### A look at minimum direct gaps across crystals of two elements

Below you'll find the minimum direct gaps of 11 crystals of two elements. Everything was calculated in FLEUR at the WC level. The geometries come from an earlier relaxation with PBE. The mean atomic mass follows directly from the chemical formula, so no calculation was needed for it.

| crystal | mean atomic mass (u) | minimum direct gap (eV) |
|---|---|---|
| SiO2 (P3_121) | 20.0 | 5.96 |
| TiO2 (P4_2/nmc) | 26.6 | 2.50 |
| Ti2O3 (R-3m) | 28.7 | 0.54 |
| Si11Ge (P-4m2) | 31.8 | 0.56 |
| CaS (rock salt) | 36.1 | 3.08 |
| ZrO2 (P4_2/nmc) | 41.1 | 4.09 |
| In2O3 (R-3) | 55.5 | 1.01 |
| RuSi (zinc blende) | 64.6 | 0.43 |
| HfO2 (P4_2/nmc) | 70.2 | 4.58 |
| SnS (Pnma) | 75.4 | 1.04 |
| OsP2 (Pnnm) | 84.1 | 1.04 |

Between mean atomic mass and minimum direct gap there's no clear relation in this table. Here's a clean series where only one element changes down the group: TiO2 2.50 eV, ZrO2 4.09 eV, HfO2 4.58 eV. Minimum direct gap climbs at each step. The range of minimum direct gap runs from 0.43 eV for RuSi up to 5.96 eV for SiO2.